Calculated surface energy and work function for films with (100) faces

Calculations with PBE in GPAW gave the surface energy and work function of the 12 films with (100) faces listed here.

```
crystal        crystal structure    film  surface energy (J/m²)  work function (eV)
CoCuSi2(100)              Pmn2_1   5.1 Å                   1.62               4.464
CuAg2Sn(100)                Pmmn   4.7 Å                   0.63               4.309
SrAl4(100)                I4/mmm   8.9 Å                   0.79               3.723
Al6Cu(100)                  C2/m   4.4 Å                   0.99               4.323
TaReSi4(100)                C2/m   4.0 Å                   2.05               4.513
TaAs(100)                 I4_1md   6.9 Å                   2.17               4.775
Ga3SbS4(100)              I4/mmm  13.7 Å                   0.13               4.302
GaNi2Bi(100)              Pmn2_1   8.1 Å                   0.94               4.343
Mg3Zn2O5(100)               C2/m   8.7 Å                   2.38               5.070
CoIrSiGe(100)               P2_1   4.7 Å                   1.16               4.641
ZrCoH3(100)                 Cmcm   7.1 Å                   1.74               3.735
BaAl4(100)                I4/mmm   9.1 Å                   0.78               3.473
```

Of all entries, the work function of Mg3Zn2O5(100) was largest (5.070 eV), and that of BaAl4(100) was smallest (3.473 eV). As a tendency, the work function was larger for crystals with a higher surface energy.

Against this tendency, the work function of ZrCoH3(100) (3.735 eV) was smaller than that of GaNi2Bi(100) (4.343 eV), even though its surface energy was higher (1.74 J/m² against 0.94 J/m²). SrAl4(100) and CuAg2Sn(100) formed a further exception: SrAl4(100) had the higher surface energy of the two (0.79 J/m² against 0.63 J/m²), yet its work function of 3.723 eV was smaller than the 4.309 eV of CuAg2Sn(100). The mean work function was 3.840 eV for the 3 crystals that contain aluminium, and 4.461 eV for the rest.